Table of band gaps for crystals of space group P-43m

The workflow computed band gaps for 15 crystals of space group P-43m. It used PBE as the method and Elk 10.4.9 as the program. The results are collected in the following table. The calculations start from structures that had already been relaxed with PBEsol. The mean atomic mass is fixed by the composition. The calculations play no part in it.

\begin{tabular}{lrr}
\hline
crystal & band gap (eV) & mean atomic mass (u) \\
\hline
Ge7Sn & 0.00 & 78.4 \\
SiGe4Sn3 & 0.00 & 84.3 \\
Si3Sn5 & 0.00 & 84.7 \\
Si5C3 & 0.00 & 22.1 \\
SiGe7 & 0.21 & 67.1 \\
Cd4Te3S & 0.63 & 108.1 \\
Ga4As3P & 0.80 & 66.8 \\
TaCu3Te4 & 1.08 & 110.2 \\
GaAl3As4 & 1.13 & 56.3 \\
NbCu3S4 & 1.68 & 51.5 \\
NaAg3I4 & 1.81 & 106.8 \\
BaNa3LuSe4 & 2.41 & 77.5 \\
Cs4SnS4 & 2.42 & 86.5 \\
InB3N4 & 3.45 & 25.4 \\
LiBF4 & 8.64 & 15.6 \\
\hline
\end{tabular}

In this table, the mean atomic mass and the band gap show no clear relation. The 4 crystals that contain silicon have a mean band gap of 0.05 eV. The other crystals have a mean band gap of 2.19 eV.